### Calculated minimum direct gap, electron affinity and ionisation energy of films with (110) faces

Listed are 9 films with (110) faces and their minimum direct gap, electron affinity and ionisation energy. The calculations used HSE06@PBE and were carried out in GPAW. Relaxation of the structures was done earlier, using r2SCAN.

```
crystal,crystal structure,film,minimum direct gap (eV),electron affinity (eV),ionisation energy (eV)
CsTlICl(110),P4mm,13.7 Å,3.69,1.742,5.43
HfO2(110),I4_1/amd,4.2 Å,4.52,2.066,6.56
MgSe(110),zinc blende,10.5 Å,3.68,3.128,6.77
ZnS(110),zinc blende,5.7 Å,3.61,3.263,6.82
AlAs(110),zinc blende,8.0 Å,2.37,3.926,5.78
CdSe(110),zinc blende,8.7 Å,2.10,4.176,6.28
GaAs(110),zinc blende,6.0 Å,1.55,4.517,5.39
ZnO(110),P4_2/mnm,5.9 Å,3.25,4.613,7.86
Zn2CdO3(110),Cmc2_1,10.1 Å,2.28,4.797,7.08
```

Where the electron affinity is larger, the minimum direct gap is mostly smaller. Not every crystal fits. ZnO(110) has the larger electron affinity (4.613 eV, against 4.176 eV for CdSe(110)) but the larger minimum direct gap (3.25 eV, against 2.10 eV). Among these crystals, HfO2(110) has the largest minimum direct gap (4.52 eV) and GaAs(110) the smallest minimum direct gap (1.55 eV).